### Crystals of two elements compared by product of resistivity and mean free path, Fermi velocity and Drude plasma energy

Below are 8 crystals of two elements with their product of resistivity and mean free path, Fermi velocity and Drude plasma energy. The values come from PBEsol calculations in VASP. The crystal structures had previously been relaxed with PBE.

```json
[
  {"crystal": "NbMo", "structure": "CsCl type", "resistivity × mean free path (×10⁻¹⁶ Ω m²)": 6.45, "mean Fermi velocity (×10⁵ m/s)": 8.291, "Drude plasma energy (eV)": 8.236},
  {"crystal": "NbIr", "structure": "P4/mmm", "resistivity × mean free path (×10⁻¹⁶ Ω m²)": 5.92, "mean Fermi velocity (×10⁵ m/s)": 6.066, "Drude plasma energy (eV)": 7.685},
  {"crystal": "NbRh", "structure": "P4/mmm", "resistivity × mean free path (×10⁻¹⁶ Ω m²)": 5.81, "mean Fermi velocity (×10⁵ m/s)": 5.903, "Drude plasma energy (eV)": 7.465},
  {"crystal": "CuPd", "structure": "CsCl type", "resistivity × mean free path (×10⁻¹⁶ Ω m²)": 9.37, "mean Fermi velocity (×10⁵ m/s)": 3.609, "Drude plasma energy (eV)": 5.668},
  {"crystal": "YCu", "structure": "CsCl type", "resistivity × mean free path (×10⁻¹⁶ Ω m²)": 11.69, "mean Fermi velocity (×10⁵ m/s)": 5.805, "Drude plasma energy (eV)": 5.036},
  {"crystal": "HfH2", "structure": "I4/mmm", "resistivity × mean free path (×10⁻¹⁶ Ω m²)": 18.96, "mean Fermi velocity (×10⁵ m/s)": 4.743, "Drude plasma energy (eV)": 3.931},
  {"crystal": "ZrH2", "structure": "I4/mmm", "resistivity × mean free path (×10⁻¹⁶ Ω m²)": 19.54, "mean Fermi velocity (×10⁵ m/s)": 4.172, "Drude plasma energy (eV)": 3.619},
  {"crystal": "TiH2", "structure": "I4/mmm", "resistivity × mean free path (×10⁻¹⁶ Ω m²)": 15.09, "mean Fermi velocity (×10⁵ m/s)": 2.169, "Drude plasma energy (eV)": 3.045}
]
```

On the whole, the Drude plasma energy is higher where the Fermi velocity is higher. Compare HfH2 with CuPd: the Fermi velocity is 4.743 ×10⁵ m/s and 3.609 ×10⁵ m/s respectively, so HfH2 has the higher Fermi velocity, yet its Drude plasma energy is lower (3.931 eV against 5.668 eV). At 8.291 ×10⁵ m/s, the Fermi velocity of NbMo is the highest in the table. That of TiH2, 2.169 ×10⁵ m/s, is the lowest. The Fermi velocity hardly differs between NbRh and YCu (5.903 ×10⁵ m/s, 5.805 ×10⁵ m/s), while the Drude plasma energy does: 7.465 eV against 5.036 eV. The mean Fermi velocity is 6.753 ×10⁵ m/s over the 3 crystals that contain niobium and 4.100 ×10⁵ m/s over the remainder.